# Point defects in crystals that contain oxygen compared by gap between filled and empty levels and maximum atomic spin moment

The table below lists the gap between filled and empty levels and maximum atomic spin moment of 7 point defects in crystals that contain oxygen, as calculated with PW91 in GPAW. The structures used here are those obtained from a previous relaxation with PBE.

```
crystal,crystal structure,defect,gap between filled and empty levels (eV),max. spin moment of an atom (μB)
SiGeO4,C222_1,12.5% N,1.0,0.30
ZrHfO4,P-4m2,"Sb-doped, cell of 24 atoms",0.2,0.22
Na5MnO4,Pmn2_1,12.5% N,0.1,3.33
SiO2,P3_121,16.7% Al,0.0,0.14
Li5SbO5,C2/m,"Li vacancy (site 2 of 3), cell of 32 atoms",0.0,0.09
GeO2,C2,"Sb-doped, cell of 24 atoms",0.4,0.19
CsClO4,F-43m,"Cs vacancy, cell of 23 atoms",0.0,0.05
```

A larger maximum atomic spin moment is, for the most part, accompanied by a larger gap between filled and empty levels. One departure concerns Na5MnO4 with 12.5% N and Sb-doped GeO2. With a maximum atomic spin moment of 3.33 μB, Na5MnO4 with 12.5% N exceeds Sb-doped GeO2 (0.19 μB), while its gap between filled and empty levels, at 0.1 eV, is smaller than that of Sb-doped GeO2, at 0.4 eV.